Calculated defect formation energy, maximum shift of a host atom and outward shift of the neighbours of point defects in crystals that contain nitrogen

The table below lists the defect formation energy, maximum shift of a host atom and outward shift of the neighbours of 18 point defects in crystals that contain nitrogen, calculated with SevenNet-0 in SevenNet 0.13.0.

```
crystal     crystal structure                                                               defect  defect formation energy (eV)  max. shift of a host atom (Å)  mean outward shift of neighbours (Å)
Si3Ge2SnN8                 Pm                           Si vacancy (site 1 of 3), cell of 27 atoms                          9.17                          0.907                                  0.43
GaInB2N4                  I-4                     In-on-B antisite (site 2 of 2), cell of 32 atoms                          4.92                          0.455                                  0.42
In4AsP2N                  R3m                                    P-on-N antisite, cell of 32 atoms                         -1.65                          0.312                                  0.28
Ti4C3N                  Pm-3m                                          N vacancy, cell of 31 atoms                          2.54                          0.157                                  0.16
Al2GaInN4                  Cm                           Ga vacancy (site 1 of 2), cell of 31 atoms                          6.84                          0.262                                  0.15
Ti2BrN2F                    –                    Ti vacancy (4-fold site), sheet, cell of 23 atoms                          8.67                          1.118                                  0.14
Ti2CN                    R-3m                                          C vacancy, cell of 27 atoms                          1.08                          0.137                                  0.13
Sc2AlN3                I4/mmm                                         Sc vacancy, cell of 29 atoms                          7.69                          0.333                                  0.13
Hf3TiN4                  Pmm2                           Hf vacancy (site 1 of 3), cell of 31 atoms                          3.68                          0.095                                  0.08
Hf3TiC3N                  R3m                           Hf vacancy (site 1 of 3), cell of 31 atoms                          6.55                          0.080                                  0.08
Ti3CN2                   Immm                           Ti vacancy (site 1 of 2), cell of 29 atoms                          4.69                          0.126                                  0.07
Al5GaN6                    Cm                    Ga-on-Al antisite (site 3 of 5), cell of 36 atoms                          1.82                          0.059                                  0.05
Sc3InN4                I4/mmm                    In-on-Sc antisite (site 2 of 2), cell of 32 atoms                          4.63                          0.056                                  0.04
NbMoN2                   Pmm2                  N vacancy (next to 2 Mo and 4 Nb), cell of 31 atoms                          1.99                          0.054                                  0.01
ZrHfCN                   P3m1                                  Hf-on-Zr antisite, cell of 36 atoms                         -0.24                          0.032                                 -0.02
Th2SbN2                I4/mmm  Sb vacancy, −2% biaxial strain in the (001) plane, cell of 24 atoms                         -0.05                          0.136                                 -0.03
NbN                 NiAs type                                          N vacancy, cell of 35 atoms                         -0.49                          0.099                                 -0.08
AlN                         –                                   N vacancy, sheet, cell of 31 atoms                          2.78                          0.142                                 -0.14
```

There is a general tendency for the outward shift of the neighbours to be larger in crystals whose maximum shift of a host atom is larger, with some departures. One departure from the trend: the N vacancy in AlN has a larger maximum shift of a host atom than the Hf vacancy in Hf3TiC3N (0.142 Å versus 0.080 Å), while its outward shift of the neighbours is smaller (-0.14 Å versus 0.08 Å). The Hf-on-Zr antisite in ZrHfCN shows the smallest maximum shift of a host atom (0.032 Å), and the Ti vacancy in Ti2BrN2F the largest (1.118 Å). The defects are neutral, and their energies refer to atoms exchanged with the pure elements.